### Table of crystals of four elements with net spin moments per atom

The numbers below are calculated, not measured: net spin moments per atom for 11 crystals of four elements, obtained with rev-vdW-DF2 in VASP 6.6.1. Before these calculations, the structures had been relaxed with a different method, PBEsol. Only the mean atomic mass is not a result of the calculations, since it is just the formula weight divided by the number of atoms.

```
crystal      structure  net moment per atom (μB)  mean atomic mass (u)
Fe3Rh3SiGe2        P-6                     0.910                    72
TiAlCo8Mo2        P3m1                     0.322                    62
LiFeAsO4          Pnma                     0.573                    29
CeCrAsS         P4/nmm                     0.025                    75
LiFeNO4           Pnma                     0.571                    20
Cr3Ag2TeSe6      P-62m                     0.155                    81
CdCoSn2O6           R3                     0.301                    50
NbCoAgRu          Pmmm                     0.180                    90
TiTa2AlCo8        P3m1                     0.245                    76
NaTiV2O6            Cm                     0.300                    27
MgHfFe2Re2          Pm                     0.221                   114
```

If you sort by net spin moment per atom, Fe3Rh3SiGe2 comes out on top with 0.910 μB and CeCrAsS at the bottom with 0.025 μB. On the whole, mean atomic mass and net spin moment per atom move in opposite directions here. Where the mean atomic mass is higher, the net spin moment per atom is usually smaller.

Compare Fe3Rh3SiGe2 with NaTiV2O6. Although Fe3Rh3SiGe2 has the higher mean atomic mass, 72 u against 27 u, its net spin moment per atom of 0.910 μB is larger than that of NaTiV2O6, 0.300 μB. Averaged over the 4 crystals that contain iron, the net spin moment per atom comes to 0.569 μB, compared with 0.218 μB for the remaining ones.

Keep in mind that calculations like these do not tell you whether all of these crystals can be made. Some of them exist only on paper.